Density of states near the Fermi level and work function of films with (110) faces

This table covers 12 films with (110) faces. For each crystal it gives the density of states near the Fermi level and work function. The values come from calculations with PBE in VASP. Before these calculations, all structures were relaxed with LDA.

| crystal | crystal structure | film | DOS within 0.2 eV of the Fermi level (states/eV per atom) | work function (eV) |
|---|---|---|---|---|
| HfN(110) | rock salt | 9.5 Å | 0.435 | 3.394 |
| Ti2Ag(110) | I4/mmm | 16.1 Å | 1.187 | 3.847 |
| CoNiSiGe(110) | P4mm | 6.6 Å | 0.662 | 4.665 |
| HfC(110) | rock salt | 6.5 Å | 0.254 | 3.266 |
| AlRu(110) | CsCl type | 8.4 Å | 0.842 | 4.662 |
| TiCu(110) | P4/mmm | 9.3 Å | 1.403 | 3.843 |
| Mg3Cu2O5(110) | – | 8 Å, Cu at the surface | 0.483 | 5.459 |
| MnCo2Si(110) | Heusler | 5.8 Å | 0.805 | 4.740 |
| NbAlRu2(110) | P4/mmm | 8.7 Å | 0.515 | 4.545 |
| Au(110) | fcc | 17.2 Å | 0.295 | 5.049 |
| MnS(110) | rock salt | 10.1 Å | 0.802 | 4.204 |
| Mg3Ni2O5(110) | – | 8 Å, Ni at the surface | 0.372 | 5.030 |

TiCu(110) has the highest density of states near the Fermi level, with 1.403 states/eV per atom. HfC(110) has the lowest, with 0.254 states/eV per atom. Sort the crystals by work function. The density of states near the Fermi level then follows no clear trend.